**Calculated maximum atomic spin moment and band gap on the k-point mesh of crystals of four elements**

We calculated the maximum atomic spin moment and band gap on the k-point mesh of 13 crystals of four elements with r2SCAN. The calculations used VASP. The table gives the results. Structural relaxation was done separately, with PBE+U. Zero stands for any gap under 0.1 eV.

| crystal | structure | max. spin moment of an atom (μB) | gap on the k-point mesh (eV) |
|---|---|---|---|
| VFeAu2F7 | Imma | 3.8 | 0.00 |
| Rb2Co2Si2O7 | P-31m | 2.7 | 0.14 |
| Mg2TiFe3O8 | C2/c | 4.1 | 0.00 |
| Li4VMnO6 | C2/c | 2.9 | 0.57 |
| K2MnCrF10 | Pmc2_1 | 2.8 | 0.78 |
| CsVAgF6 | Imma | 1.2 | 0.00 |
| CoPt2IrO6 | Cmmm | 2.7 | 0.00 |
| CaLaV2O6 | P2_1 | 1.5 | 0.00 |
| Hf2FeAgF11 | C2/m | 3.7 | 1.10 |
| Li2Mn2BiO6 | C2/m | 3.7 | 0.48 |
| Rb2Zn2Fe4O7 | P4_2/mnm | 3.5 | 0.44 |
| Sr3Mn2WO9 | P6_3mc | 4.2 | 0.80 |
| KZr2NiF11 | P-1 | 1.8 | 3.25 |

No clear trend connects the band gap on the k-point mesh with the maximum atomic spin moment in this set.